### Calculated elastic constant C13 and elastic constant C44 of crystals that contain barium

The calculations used r2SCAN as implemented in GPAW 26.7.0. They were carried out for 7 crystals that contain barium. The table gives the resulting elastic constant C13 and elastic constant C44.

```
crystal,structure,C13 (GPa),C44 (GPa)
BaAg2S2,P-3m1,39.0,13.65
K2BaS2,P-3m1,20.9,16.26
BaLi2Se2,I4/mmm,22.2,19.30
BaPb2,CdI2 type,23.6,24.67
BaCd2As2,P-3m1,29.0,26.18
BaCd2P2,P-3m1,32.0,31.72
BaGaGeH,P3m1,24.1,40.31
```

The elastic constant C44 and the elastic constant C13 show no clear relation in this table. The highest elastic constant C13 in the table belongs to BaAg2S2, with 39.0 GPa. The lowest belongs to K2BaS2, with 20.9 GPa.